## Mean nearest-neighbour distance and density of crystals of space group P4/mmm

For this exercise we computed the mean nearest-neighbour distance and density of 18 crystals of space group P4/mmm with revPBE, using SIESTA 5.4.2, and collected the results in the following table. The column with the mean atomic mass is derived from the formula and does not come from the calculations.

| crystal | mean nearest-neighbour distance (Å) | density (g/cm³) | mean atomic mass (u) |
|---|---|---|---|
| LiBi | 3.2304 | 7.197 | 107.96 |
| InAg6Sn | 3.0229 | 9.133 | 110.09 |
| InAu6Sn | 3.0229 | 14.826 | 176.92 |
| LiMg | 3.0021 | 1.246 | 15.62 |
| Mg2NiAu | 2.7855 | 7.598 | 76.07 |
| InCu6Sn | 2.7630 | 8.450 | 76.85 |
| CuIr | 2.6789 | 15.504 | 127.88 |
| CoNiSi4 | 2.3353 | 4.815 | 38.33 |
| Ba2ZrNbO6 | 2.2591 | 6.197 | 55.48 |
| Hf3NbN4 | 2.2349 | 12.128 | 85.55 |
| Sr2ZrNbO6 | 2.2271 | 5.318 | 45.54 |
| Ba2TiTaO6 | 2.1980 | 7.181 | 59.95 |
| Sr2ZrTiO6 | 2.1778 | 5.008 | 41.03 |
| HfTiPb2O6 | 2.1747 | 8.899 | 73.68 |
| NbSF2 | 2.1372 | 3.366 | 40.74 |
| BaCaTi2O6 | 2.1335 | 4.864 | 36.91 |
| TiAlBi2O6 | 2.0909 | 8.126 | 58.88 |
| ReWO6 | 1.8931 | 6.984 | 58.26 |

- On the whole, the density rises along with the mean atomic mass: where the mean atomic mass is higher, the density is usually higher too.
- Contrary to this tendency, LiBi has a higher mean atomic mass than HfTiPb2O6 (107.96 u against 73.68 u), while its density is lower (7.197 g/cm³ against 8.899 g/cm³).
- Although the atoms of LiBi are heavier, it is the less dense of the two, because they take up more room: 24.910 Å³ per atom against 13.748 Å³ for HfTiPb2O6. Since density is the mean atomic mass divided by the volume per atom, this larger volume accounts for the result.
- Of all the crystals here, CuIr has the highest density (15.504 g/cm³), while LiMg has the lowest (1.246 g/cm³).

Keep in mind that revPBE usually gives slightly larger volumes than measured, and therefore slightly too low densities.